### Crystals that contain titanium compared by density of states near the Fermi level, volume per atom and density

The following table gives calculated density of states near the Fermi level, volume per atom and density for 10 crystals that contain titanium. The calculations used PBEsol and were carried out in Quantum ESPRESSO 7.5. The mean atomic mass follows from the formula, so it does not depend on the method used.

| crystal | structure | DOS within 0.2 eV of the Fermi level (states/eV per atom) | mean atomic mass (u) | volume per atom (Å³) | density (g/cm³) |
|---|---|---|---|---|---|
| Ti4Au3Ir | P4/mmm | 1.4 | 121.8 | 16.12 | 12.55 |
| HfTi | Pmm2 | 0.9 | 113.2 | 19.10 | 9.84 |
| TiRu6Mo | P-6m2 | 1.3 | 93.8 | 13.76 | 11.31 |
| LaYTi2Se6 | Fm-3m | 0.5 | 79.7 | 23.11 | 5.73 |
| TiAl2Pt | Pmn2_1 | 0.7 | 74.2 | 14.97 | 8.23 |
| TiMoGe | P-62m | 0.9 | 72.1 | 15.36 | 7.80 |
| TiNbGa2 | Pmmm | 0.5 | 70.1 | 15.54 | 7.49 |
| HfTiV2Si4 | Pm | 0.6 | 55.1 | 14.25 | 6.42 |
| TiVWSi6 | P2 | 0.4 | 50.1 | 13.16 | 6.32 |
| ZrTiVC2 | R3m | 0.6 | 42.8 | 12.22 | 5.82 |

The highest density of states near the Fermi level in the table belongs to Ti4Au3Ir, and the lowest density of states near the Fermi level belongs to TiVWSi6. In most rows, a higher density is paired with a higher density of states near the Fermi level. Treat this as a tendency, not a rule. A counterexample: TiNbGa2 (density 7.49 g/cm³, density of states near the Fermi level 0.5 states/eV per atom) and ZrTiVC2 (density 5.82 g/cm³, density of states near the Fermi level 0.6 states/eV per atom). The density of TiNbGa2 is higher, yet its density of states near the Fermi level is lower. The mean density of states near the Fermi level is 0.5 states/eV per atom among the 3 crystals that contain vanadium and 0.9 states/eV per atom among those that do not.